Below you'll find the lattice parameter a, formation energy and density of 16 crystals of the WC type. Everything was calculated in UPET at the PET-MAD-S 1.6 level.

| crystal | a (Å) | formation energy (eV/atom) | density (g/cm³) |
|---|---|---|---|
| TiCu | 2.7173 | 0.1276 | 6.591 |
| IrRu | 2.7205 | −0.0355 | 17.474 |
| ZnAl | 2.7795 | 0.0705 | 4.947 |
| AlN | 2.7872 | −0.8920 | 3.951 |
| TiV | 2.8086 | 0.1939 | 5.258 |
| LiAl | 2.8441 | −0.0708 | 1.748 |
| AlRu | 2.8702 | −0.4484 | 7.644 |
| TiRh | 2.9401 | −0.5846 | 8.319 |
| HfN | 3.0538 | −1.5510 | 13.593 |
| TaP | 3.3065 | −1.0102 | 11.201 |
| YN | 3.3416 | −1.5210 | 5.814 |
| PbC | 3.4950 | 1.9640 | 10.700 |
| GaP | 3.6168 | 0.1394 | 4.796 |
| ZnPb | 3.6327 | 0.2216 | 9.263 |
| InP | 3.8264 | 0.1143 | 5.604 |
| SrLa | 3.8841 | 0.1278 | 4.418 |

The highest formation energy in the table belongs to PbC, at 1.9640 eV/atom, and the lowest to HfN, at −1.5510 eV/atom. There's no obvious trend connecting formation energy with lattice parameter a in these data. With formation energy at 0.1276 eV/atom and 0.1278 eV/atom, TiCu and SrLa are practically twins there, but not in lattice parameter a, where they have 2.7173 Å and 3.8841 Å.